For 7 crystals of space group Pmmn, the formation energy, volume per atom and minimum optical phonon frequency were computed at the PET-MAD-S 1.6 level in UPET and are listed here.

| crystal | formation energy (eV/atom) | volume per atom (Å³) | min. optical phonon at Γ (cm⁻¹) |
|---|---|---|---|
| ScTiN2 | -2.115 | 10.4 | 214 |
| HfTiC2 | -1.063 | 11.4 | 129 |
| Ti2SiC | -0.692 | 13.2 | -116 |
| Hf2SiC | -0.754 | 15.6 | 35 |
| Zr2SiC | -0.785 | 16.2 | 90 |
| CuAg2Sn | 0.085 | 17.3 | 50 |
| Ag3Sn | 0.026 | 18.9 | 56 |

Of the crystals in the table, ScTiN2 had the highest minimum optical phonon frequency (214 cm⁻¹) and Ti2SiC the lowest minimum optical phonon frequency (-116 cm⁻¹). On the whole, the minimum optical phonon frequency tended to be lower where the formation energy was higher. Comparing CuAg2Sn with Ti2SiC gave an exception. CuAg2Sn had a higher formation energy, 0.085 eV/atom against -0.692 eV/atom, and still a minimum optical phonon frequency that was higher, 50 cm⁻¹ against -116 cm⁻¹.

We recorded imaginary phonon frequencies as negative numbers in the table. Any such value indicated that the structure was not stable as it stood.